Below are 7 crystals of space group C2/c with their maximum atomic spin moment, band gap on the k-point mesh and volume per atom. The values come from PBE+U calculations run in VASP. Gaps under 0.1 eV are given as zero.

```json
[
  {"crystal": "Cs3V2O2F7", "max. spin moment of an atom (μB)": 1.1, "gap on the k-point mesh (eV)": 2.9, "volume per atom (Å³)": 19.88},
  {"crystal": "ScVO2F2", "max. spin moment of an atom (μB)": 1.9, "gap on the k-point mesh (eV)": 2.0, "volume per atom (Å³)": 13.68},
  {"crystal": "CoBiO2F2", "max. spin moment of an atom (μB)": 3.1, "gap on the k-point mesh (eV)": 1.4, "volume per atom (Å³)": 13.46},
  {"crystal": "Rb3MnGe2O7", "max. spin moment of an atom (μB)": 3.8, "gap on the k-point mesh (eV)": 1.3, "volume per atom (Å³)": 19.39},
  {"crystal": "Na4VBiO6", "max. spin moment of an atom (μB)": 1.8, "gap on the k-point mesh (eV)": 0.6, "volume per atom (Å³)": 12.74},
  {"crystal": "FeCuMo2O8", "max. spin moment of an atom (μB)": 4.3, "gap on the k-point mesh (eV)": 0.5, "volume per atom (Å³)": 11.16},
  {"crystal": "Ni2AgF7", "max. spin moment of an atom (μB)": 1.7, "gap on the k-point mesh (eV)": 0.0, "volume per atom (Å³)": 12.59}
]
```

The band gap on the k-point mesh ranges from 0.0 eV for Ni2AgF7 to 2.9 eV for Cs3V2O2F7. Where the band gap on the k-point mesh is larger, the volume per atom is mostly larger too. ScVO2F2 and Rb3MnGe2O7 go against this. Although ScVO2F2 has the larger band gap on the k-point mesh of the two (2.0 eV and 1.3 eV), its volume per atom of 13.68 Å³ is smaller than the 19.39 Å³ of Rb3MnGe2O7. The 3 crystals that contain vanadium have a mean band gap on the k-point mesh of 1.8 eV. For the others, the mean is 0.8 eV.